**Table of electron affinity and minimum direct gap for sheets that contain sulfur**

This table gives calculated electron affinity and minimum direct gap for 9 sheets that contain sulfur. The method is r2SCAN, and the calculations were done in GPAW. Relaxation of the structures was done earlier, using rev-vdW-DF2.

| crystal | form | electron affinity (eV) | minimum direct gap (eV) |
|---|---|---|---|
| WS2 | 2 layers | 3.96 | 2.0 |
| GaSBr | single layer | 4.92 | 1.9 |
| HfS2 | single layer | 5.83 | 1.7 |
| Ge2SeS | single layer | 3.25 | 1.6 |
| GeS | 4 layers | 3.59 | 1.5 |
| Ge4Se3S | single layer | 3.26 | 1.4 |
| GeSnS2 | 2 layers | 3.84 | 1.3 |
| TiS2 | 4 layers | 6.18 | 1.0 |
| CoSBr | single layer | 5.77 | 0.3 |

- At one end of the minimum direct gap column stands WS2 with 2.0 eV. At the other end stands CoSBr with 0.3 eV.
- The minimum direct gap does not follow the electron affinity in any consistent way here.
- With 5.83 eV and 5.77 eV, HfS2 and CoSBr have almost equal electron affinities. Their minimum direct gaps, 1.7 eV and 0.3 eV, are clearly apart.